**Formation energy, density of states near the Fermi level and mean nearest-neighbour distance in a set of crystals of space group I4/mmm**

The table lists 9 crystals of space group I4/mmm with their formation energy, density of states near the Fermi level and mean nearest-neighbour distance, calculated with AM05 in SIESTA. The mean atomic mass was obtained from the chemical formula rather than from the calculations.

| crystal | formation energy (eV/atom) | DOS within 0.2 eV of the Fermi level (states/eV per atom) | mean nearest-neighbour distance (Å) | mean atomic mass (u) |
|---|---|---|---|---|
| LaNi2Ge2 | -0.687 | 0.8 | 2.538 | 80.31 |
| LaFe2As2 | -0.646 | 0.7 | 2.481 | 80.09 |
| Ti2Ag | -0.075 | 0.7 | 2.810 | 67.87 |
| Sn4As | 0.040 | 0.5 | 3.133 | 109.95 |
| Nb2Se5 | -0.252 | 0.5 | 2.438 | 82.95 |
| Pb4As | 0.035 | 0.5 | 3.242 | 180.74 |
| Nb2S5 | -0.546 | 0.4 | 2.313 | 49.44 |
| InAg3 | -0.063 | 0.3 | 2.918 | 109.61 |
| WSi2 | -0.498 | 0.1 | 2.601 | 80.00 |

Of all entries, Sn4As has the highest formation energy (0.040 eV/atom) and LaNi2Ge2 has the lowest (-0.687 eV/atom). A larger mean nearest-neighbour distance tends to go with a higher formation energy in this table. The tendency does not hold for LaNi2Ge2 and Nb2Se5. Although LaNi2Ge2 has the larger mean nearest-neighbour distance, 2.538 Å compared with 2.438 Å, its formation energy of -0.687 eV/atom is lower than the -0.252 eV/atom of Nb2Se5.